# Formation energy and volume per atom of crystals that contain bromine: calculated values

For 19 crystals that contain bromine, the formation energy and volume per atom were computed at the PBE+D3 level with CP2K. The values are given in the table.

| crystal | structure | formation energy (eV/atom) | volume per atom (Å³) |
|---|---|---|---|
| Ag2IBr | Imma | -0.4515 | 26.35 |
| Mg4SbBr2N | I-4m2 | -0.7134 | 21.50 |
| Zn4SbBr2N | I-4m2 | -0.0651 | 19.85 |
| Ag2IBr | P4/mmm | -0.2192 | 26.17 |
| Ca2Mg2As2IBr | Pmm2 | -1.0475 | 34.85 |
| Cs2GeSnBr6 | P4/mmm | -1.4436 | 37.27 |
| BiSbSe2Br2 | P2_1/m | -0.6004 | 30.58 |
| CdHgBr4 | P-4m2 | -0.8536 | 33.65 |
| InSeBr | Pnma | -0.7393 | 31.53 |
| KBrO3 | R3m | -0.6866 | 17.81 |
| Rb2IBr | P4/mmm | -1.9152 | 41.38 |
| CsRbIn2BrCl5 | Imm2 | -1.6611 | 33.96 |
| CsRbCaZnBr6 | F-43m | -1.8772 | 33.36 |
| SbSeBr | Pnma | -0.5388 | 29.85 |
| CdBr2 | R-3m | -1.0579 | 29.56 |
| Cs2Pb2IBr2Cl3 | Fmmm | -1.6108 | 41.08 |
| Cs2Pb2I3Br2Cl | Fmmm | -1.4880 | 45.66 |
| NaAgBr2 | R-3m | -1.1445 | 25.39 |
| Cs2IBr | P4/mmm | -1.9757 | 47.32 |

Of the crystals listed, Zn4SbBr2N had the highest formation energy (-0.0651 eV/atom) and Cs2IBr the lowest (-1.9757 eV/atom). The volume per atom tended to fall as the formation energy rose. The tendency did not hold for BiSbSe2Br2 compared with NaAgBr2: with a higher formation energy (-0.6004 eV/atom against -1.1445 eV/atom), BiSbSe2Br2 had a larger volume per atom, 30.58 Å³ against 25.39 Å³. The mean formation energy was -1.6761 eV/atom among the 6 crystals that contain caesium and -0.7718 eV/atom among the others.